# Crystals that contain tin: formation energy and density

The table gives calculated values of the formation energy and density for 13 crystals that contain tin. The calculations were done in SIESTA 5.4.2 with WC. The mean atomic mass is included for comparison. It is found from the formula rather than from the calculations.

| crystal | structure | formation energy (eV/atom) | mean atomic mass (u) | density (g/cm³) |
|---|---|---|---|---|
| HfSn | CsCl type | -0.11 | 148.6 | 11.3 |
| Ag3Au3Sn2 | Pmm2 | -0.04 | 144.0 | 12.9 |
| SrSn2Pb | P4/mmm | -0.48 | 133.1 | 7.6 |
| CuAgAuSn | F-43m | 0.04 | 121.8 | 11.8 |
| SrSn3 | Cu3Au type | -0.51 | 110.9 | 6.5 |
| Ge2SnTe3 | Immm | -0.16 | 107.8 | 6.3 |
| TaNb3Ge4Sn2Sb2 | I4mm | -0.28 | 102.6 | 8.9 |
| CuAgPdSn | F-43m | -0.15 | 99.1 | 10.3 |
| SnAs | rock salt | -0.12 | 96.8 | 6.7 |
| Sn5Se2S3 | R-3m | -0.52 | 84.8 | 5.6 |
| Ge3SnSe8 | C2 | -0.23 | 80.7 | 4.7 |
| In2Cu9Sn | P-3m1 | 0.05 | 76.7 | 9.2 |
| Ba3Ti2SnO9 | Cmmm | -3.11 | 51.4 | 6.5 |

Crystals with a higher formation energy mostly have a higher density as well, although this is a tendency and not a strict rule. Ge3SnSe8 and Ba3Ti2SnO9 go against this tendency. Ge3SnSe8 has the higher formation energy of the two (-0.23 eV/atom against -3.11 eV/atom), but its density (4.7 g/cm³) is lower than that of Ba3Ti2SnO9 (6.5 g/cm³). Another case that does not fit is the comparison of Ge2SnTe3 with SrSn2Pb. Here Ge2SnTe3 reaches a higher formation energy of -0.16 eV/atom, compared with -0.48 eV/atom for SrSn2Pb, and yet its density of 6.3 g/cm³ is lower than the 7.6 g/cm³ of SrSn2Pb. Of the crystals in the table, Ag3Au3Sn2 has the highest density, at 12.9 g/cm³, and Ge3SnSe8 has the lowest density, at 4.7 g/cm³.